### Elastic constant C11 and elastic constant C12 across crystals that contain yttrium

Using VASP 6.6.1 with PBEsol, we calculated the elastic constant C11 and elastic constant C12 of 11 crystals that contain yttrium. The table summarises these values.

| crystal | C11 (GPa) | C12 (GPa) |
|---|---|---|
| YTiO3 (cubic perovskite) | 380.3 | 117 |
| YScIn2N4 (P4mm) | 329.4 | 74 |
| Y3AlO6 (R3) | 295.9 | 148 |
| YInO3 (R32) | 260.9 | 137 |
| LuY2ScO6 (P-6m2) | 259.8 | 141 |
| YInN2 (P3m1) | 191.7 | 108 |
| LuYCuOs (F-43m) | 171.6 | 92 |
| YPdSn (half-Heusler) | 147.0 | 65 |
| KYCdN2 (P-4m2) | 104.1 | 61 |
| YCd3 (Fm-3m) | 87.0 | 60 |
| Li3Y (Fm-3m) | 17.0 | 24 |

Crystals with a higher elastic constant C12 mostly have a higher elastic constant C11 as well, although this is a tendency rather than a strict rule. An exception appears with LuY2ScO6 and YScIn2N4. The elastic constant C11 of LuY2ScO6 is lower (259.8 GPa, against 329.4 GPa for YScIn2N4), even though LuY2ScO6 has the higher elastic constant C12 (141 GPa, against 74 GPa).